Listed below are 11 crystals of space group P3m1 together with their volume per atom and density of states near the Fermi level. These values were obtained from calculations with r2SCAN performed in VASP.

| crystal | volume per atom (Å³) | DOS within 0.2 eV of the Fermi level (states/eV per atom) |
|---|---|---|
| GaB2AsN2 | 10.425 | 0.019 |
| V3Re7 | 14.460 | 1.188 |
| Ga3PN2 | 14.107 | 0.056 |
| Si5Ge2C3 | 13.972 | 0.155 |
| Ru3Mo2 | 14.416 | 0.884 |
| W3MoN4 | 11.752 | 0.619 |
| CoCuRhIr | 12.960 | 0.630 |
| GePb5C4 | 21.065 | 0.221 |
| VInAsN | 18.294 | 0.451 |
| Hg2PCl | 28.819 | 0.138 |
| Al4Ni2Ru2Mo | 15.507 | 0.701 |

Within this set of crystals, the density of states near the Fermi level and the volume per atom showed no clear connection. Among these crystals, GaB2AsN2 had the lowest density of states near the Fermi level (0.019 states/eV per atom) and V3Re7 the highest (1.188 states/eV per atom). For the rest of the table the mean density of states near the Fermi level was 0.357 states/eV per atom, whereas for the 3 crystals that contain molybdenum it was 0.735 states/eV per atom.